Computed effective electron mass, electron affinity and band gap across single layers

For 6 single layers, effective electron mass, electron affinity and band gap were calculated with GPAW at the PBEsol level, and the results are collected below. Relaxation of the structures had been done with r2SCAN+D3(BJ) before this step.

```
crystal	electron mass (mₑ)	electron affinity (eV)	band gap (eV)
HfS2	0.41	5.2	1.1
MoSe2	0.51	4.0	1.5
Bi2Te3	0.09	4.5	0.9
MoS2	0.44	4.3	1.7
Hf3SeS5	0.41	5.1	1.1
BiSbTeSe2	0.10	4.6	0.8
```

With some exceptions, the crystals whose effective electron mass is larger also show a larger band gap. The trend does not hold for MoSe2 and MoS2. Although MoSe2 has the larger effective electron mass (0.51 mₑ against 0.44 mₑ), its band gap is smaller: 1.5 eV against 1.7 eV. The largest band gap in the table belongs to MoS2, at 1.7 eV, and the smallest to BiSbTeSe2, at 0.8 eV.